### Density of states near the Fermi level, lattice parameter a, basal-plane phonon-limited resistivity at 300 K and basal-plane product of resistivity and mean free path in crystals of space group P4/mmm that contain germanium

I ran PBEsol calculations in the unnamed code for 10 crystals of space group P4/mmm that contain germanium, and the table collects the resulting density of states near the Fermi level, lattice parameter a, basal-plane phonon-limited resistivity at 300 K and basal-plane product of resistivity and mean free path.

| crystal | DOS within 0.2 eV of the Fermi level (states/eV per atom) | a (Å) | basal-plane phonon-limited resistivity at 300 K (μΩ cm) | basal-plane product of resistivity and mean free path (×10⁻¹⁶ Ω m²) |
|---|---|---|---|---|
| HfTiGe2 | 0.3 | 3.7228 | 43.25 | 33.561 |
| ZrHfSiGe | 0.2 | 3.7871 | 35.36 | 35.577 |
| NbMoGe4 | 0.3 | 3.3269 | 16.98 | 16.331 |
| VWGe4 | 0.4 | 3.2723 | 15.83 | 13.892 |
| TaWSi2Ge2 | 0.2 | 3.2724 | 13.50 | 17.285 |
| TiMoGe4 | 0.4 | 3.2971 | 17.92 | 13.065 |
| ZrTaGe2 | 0.5 | 3.7481 | 54.20 | 14.487 |
| HfNbGe2 | 0.6 | 3.7351 | 71.80 | 14.067 |
| TiWGe4 | 0.3 | 3.2993 | 15.21 | 12.708 |
| NbWGe4 | 0.3 | 3.3298 | 14.80 | 15.128 |

The lattice parameter a and the basal-plane phonon-limited resistivity at 300 K largely move in step: the larger the one, the higher the other, as a rule. The tendency does not hold for NbWGe4 compared with TiMoGe4. Although the lattice parameter a of NbWGe4 is larger (3.3298 Å against 3.2971 Å), its basal-plane phonon-limited resistivity at 300 K, 14.80 μΩ cm, is lower than the 17.92 μΩ cm of TiMoGe4. A further case is ZrHfSiGe compared with HfNbGe2. Here ZrHfSiGe has the larger lattice parameter a (3.7871 Å, against 3.7351 Å for HfNbGe2), and still its basal-plane phonon-limited resistivity at 300 K of 35.36 μΩ cm is lower than the 71.80 μΩ cm I obtained for HfNbGe2. HfNbGe2 has the highest basal-plane phonon-limited resistivity at 300 K here (71.80 μΩ cm), while TaWSi2Ge2 sits at the other end with 13.50 μΩ cm.